### Crystals that contain lead compared by elastic constant C44 and longitudinal speed of sound

This table gathers the elastic constant C44 and longitudinal speed of sound of 8 crystals that contain lead, all computed at the optB88-vdW level with CP2K.

```
crystal	structure	C44 (GPa)	longitudinal speed of sound (km/s)
YPb3	Cu3Au type	15	2.37
HgPbTe2	R-3m	13	2.60
CdPbAs2	I-42d	23	3.21
PbSe	rock salt	17	3.26
SnPbTeS	P4/mmm	16	3.48
SnPbO3	cubic perovskite	82	5.28
HfPbO3	cubic perovskite	82	5.40
PbZrO3	cubic perovskite	70	5.87
```

Of all the entries, PbZrO3 shows the highest longitudinal speed of sound and YPb3 the lowest: 5.87 km/s against 2.37 km/s. Crystals with a higher elastic constant C44 tend, on the whole, to have a higher longitudinal speed of sound as well. The tendency does not hold everywhere. For CdPbAs2, the elastic constant C44 is 23 GPa, above the 16 GPa of SnPbTeS, but the longitudinal speed of sound of CdPbAs2, 3.21 km/s, is lower than that of SnPbTeS, 3.48 km/s.